Here the calculated substitution energy and distance to the site's neighbours are shown for 18 gallium-doped crystals. The values come from PET-OMat-S calculations carried out in UPET.

```
crystal,crystal structure,defect,substitution energy (eV),mean distance to neighbours (Å)
Ni3S4,Fd-3m,"Ga-doped, cell of 28 atoms",-0.015,2.4089
SiGe,I-4m2,"Ga-doped, cell of 30 atoms",0.196,2.4437
Al2AsP,Cm,"Ga-doped, −3.6% biaxial strain in the (11-20) plane, cell of 36 atoms",0.407,2.3937
RbKAl2F8,Cmmm,"Ga-doped, cell of 24 atoms",3.815,1.9143
CdI2,–,"Ga-doped, sheet, cell of 36 atoms",0.968,3.0452
FeNi3,Cu3Au type,"Ga-doped, cell of 32 atoms",-0.365,2.5339
Sn4As3,R-3m,"Ga-doped, cell of 28 atoms",0.216,2.6492
Cd2SiGeO6,R3,"Ga-doped, cell of 40 atoms",3.286,2.0140
SiO2,C222_1,"Ga-doped, cell of 36 atoms",4.936,1.8330
SiSn,R-3m,"Ga-doped, cell of 28 atoms",-0.070,2.5814
Al4CuRu,I422,"Ga-doped, cell of 24 atoms",0.210,3.0757
CdBr2,–,"Ga-doped, sheet, cell of 36 atoms",1.131,2.7730
LaRhSi3,I4mm,"Ga-doped, cell of 25 atoms",0.152,2.6613
Ti2CuS4,spinel,"Ga-doped, cell of 28 atoms",0.092,2.2997
Si2GeC,Pmm2,"Ga-doped, cell of 32 atoms",0.127,2.4079
SnSe2,–,"Ga-doped, sheet, cell of 36 atoms",0.402,2.6689
Zr2Ti2Si3Ge,Pm,"Ga-doped, cell of 32 atoms",0.296,2.7440
Si3Ge3Sn2,Cm,"Ga-doped, cell of 32 atoms",-0.203,2.5081
```

In this table, the distance to the site's neighbours and the substitution energy show no clear relation to each other. The two ends of the distance to the site's neighbours column are Ga-doped Al4CuRu, whose value of 3.0757 Å is the largest, and Ga-doped SiO2, whose value of 1.8330 Å is the smallest.

The defects are neutral, and their energies are for atoms exchanged with the pure elements.